Results for crystals of three elements: minimum direct gap, effective electron mass and effective hole mass

Calculated with r2SCAN+rVV10 in VASP, the minimum direct gap, effective electron mass and effective hole mass of 16 crystals of three elements are collected in the table below. Structures used here come from an earlier relaxation with PBEsol. The mean atomic mass is not a calculated result but follows from the formula.

```
crystal     structure  mean atomic mass (u)  minimum direct gap (eV)  electron mass (mₑ)  hole mass (mₑ)
Pb7Bi4Se13       C2/m                138.04                      0.7                 0.2             0.7
RbInTe2        I4/mcm                113.87                      1.7                 0.3             0.7
LiSbTe2         P-3m1                 95.97                      1.0                 0.2             0.3
GaAlSb2         I-42d                 85.06                      1.2                 0.2             0.1
Cd5Se2S3          R3m                 81.62                      1.1                 0.1             0.3
TaNbN2           Imm2                 75.47                      0.9                 0.5             0.2
LuTaO4       I4_1/amd                 69.99                      4.9                 0.6             1.5
SrWS4          I4_1/a                 66.62                      1.4                 0.9             1.3
Hf3Ge3N8           C2                 61.82                      2.1                 0.6             0.9
Hf3GeO8          Immm                 61.34                      2.8                 0.6             1.8
HfSnO4         P2_1/m                 60.20                      3.3                 0.4             2.0
SnTeO4           Cmmm                 51.72                      2.1                 0.4             0.6
TiTeO4           Cmmm                 39.91                      1.1                 0.4             1.7
MgZn5O6          C222                 37.27                      1.5                 0.2             0.7
Ti3GeO8          Immm                 28.69                      1.9                 0.9             1.9
Si3GeO8            C2                 23.74                      5.4                 0.6             2.4
```

Of all entries, Si3GeO8 has the largest minimum direct gap, at 5.4 eV, and Pb7Bi4Se13 the smallest, at 0.7 eV. As a rule, a larger minimum direct gap goes with a larger effective hole mass in this table, though not in every case. One exception is SnTeO4: its minimum direct gap is larger than that of TiTeO4 (2.1 eV against 1.1 eV), yet its effective hole mass is smaller (0.6 mₑ against 1.7 mₑ). A mean minimum direct gap of 2.9 eV is found for the 8 crystals that contain oxygen, against 1.3 eV for the others.